**Band gaps for a set of crystals that contain nitrogen**

The band gaps given here for 13 crystals that contain nitrogen are calculated values, obtained with r2SCAN+rVV10 in VASP. The crystal structures had previously been relaxed with r2SCAN. The mean atomic mass is not a result of the calculations but follows from the chemical formula.

| crystal | structure | mean atomic mass (u) | band gap (eV) |
|---|---|---|---|
| Sc4InN5 | Immm | 36.5 | 0.99 |
| Y3Sc4N7 | Cm | 38.9 | 0.45 |
| Zr8N5 | P-4m2 | 61.5 | 0.00 |
| KCSN | Pbcm | 24.3 | 4.48 |
| InN | rock salt | 64.4 | 0.40 |
| Y3Sc3AlN7 | Cm | 37.6 | 0.65 |
| CaTiN2 | P3m1 | 29.0 | 1.88 |
| YSc2Ga2N5 | R3m | 38.8 | 0.85 |
| Sc5Al3N8 | P-6m2 | 26.1 | 1.66 |
| Nb6SiC2N3 | Amm2 | 54.3 | 0.00 |
| Zr2CN | P3m1 | 52.1 | 0.00 |
| TaNb2N3 | C2/m | 68.1 | 0.00 |
| Zr3Ti2N5 | C2/m | 43.9 | 0.00 |

As a rule, crystals whose band gap is larger have a lower mean atomic mass. One departure is seen for InN, whose band gap of 0.40 eV is larger than the 0.00 eV of Zr2CN, while its mean atomic mass of 64.4 u is higher than the 52.1 u of Zr2CN. For the 3 crystals that contain zirconium, the mean band gap amounts to 0.00 eV. For all others it is 1.14 eV.